Values of densities of states near the Fermi level for 19 crystals that contain platinum are given below. They were calculated with CP2K at the PBEsol level. The geometries used here come from a prior PBE relaxation. Mean atomic mass comes from the chemical formula, not from the calculations.

| crystal | structure | mean atomic mass (u) | DOS within 0.2 eV of the Fermi level (states/eV per atom) |
|---|---|---|---|
| Ni3PtSi3Ge | Pm | 66.01 | 0.31 |
| Ni2PdPtSi4 | Pm | 66.40 | 0.27 |
| Ti4Co5Pt | P4/mmm | 68.12 | 0.96 |
| TiPtSi2 | Pmn2_1 | 74.78 | 0.37 |
| MnFe4Co3Pt2 | Pm | 84.53 | 0.58 |
| NiPtSiGe | P2_1/m | 88.62 | 0.37 |
| NiPtSiGe | Pm | 88.62 | 0.36 |
| PdPtSi2 | Pmc2_1 | 89.42 | 0.25 |
| TiPt3Si4 | Pm | 93.18 | 0.57 |
| NiPt2IrSi4 | Pm | 94.18 | 0.26 |
| AlCuPt | P3m1 | 95.20 | 0.45 |
| PdPtIr2Si4 | Pm | 99.78 | 0.15 |
| Fe5Pt3 | Cmmm | 108.06 | 0.89 |
| PtSi | Pnma | 111.58 | 0.24 |
| Mg3Pt3Sn2 | Pmm2 | 111.95 | 0.38 |
| MnFe2Pt3 | P4/mmm | 125.31 | 0.66 |
| PdPtTe2 | C2/m | 139.18 | 0.51 |
| CdAu2Pt2Ge | P-6m2 | 161.52 | 0.41 |
| Hf4CdPt | C2/m | 170.24 | 0.60 |

Knowing the mean atomic mass of a crystal here says little about its density of states near the Fermi level. The 3 crystals that contain iron have a mean density of states near the Fermi level of 0.71 states/eV per atom. The others have a mean of 0.40 states/eV per atom.